The table lists the ionisation energy, electron affinity and band gap of 9 films with (010) faces, all calculated with TPSS in VASP. The calculations use crystal structures that had already been relaxed with another method, PBE.

| crystal | crystal structure | film | ionisation energy (eV) | electron affinity (eV) | band gap (eV) |
|---|---|---|---|---|---|
| Ge2SnTe3(010) | Cm | 4.3 Å | 4.65 | 3.9 | 0.7 |
| Ge2BiSbTe5(010) | Cm | 12.3 Å | 4.71 | 4.0 | 0.7 |
| AlGa2Sb2As(010) | – | 9 Å, As at the surface | 4.68 | 3.9 | 0.8 |
| Al5GaAs4P2(010) | Cm | 18.0 Å | 5.35 | 4.3 | 1.0 |
| Al2GaSb3(010) | Imm2 | 19.8 Å | 4.73 | 4.1 | 0.7 |
| HfGeN2O(010) | Cc | 6.2 Å | 4.98 | 2.9 | 2.1 |
| Zr2SnO6(010) | – | 8 Å, Sn at the surface | 5.86 | 4.0 | 1.8 |
| Sb4Te3Se3(010) | C2/m | 8.3 Å | 5.07 | 3.9 | 1.1 |
| Si3Ge(010) | P2_1/m | 7.8 Å, H-capped | 4.92 | 3.2 | 1.8 |

Crystals with a larger band gap tend to have a higher ionisation energy as well. Not every pair fits, however. Compared with Al5GaAs4P2(010), Si3Ge(010) has the larger band gap, 1.8 eV against 1.0 eV, and still its ionisation energy of 4.92 eV is lower than the 5.35 eV of Al5GaAs4P2(010). AlGa2Sb2As(010) and Al2GaSb3(010) likewise break the trend: AlGa2Sb2As(010) has the larger band gap (0.8 eV against 0.7 eV), yet its ionisation energy of 4.68 eV is lower than the 4.73 eV found for Al2GaSb3(010). Averaged over the 4 crystals that contain antimony, the band gap comes to 0.8 eV. For the remaining crystals the mean is 1.5 eV.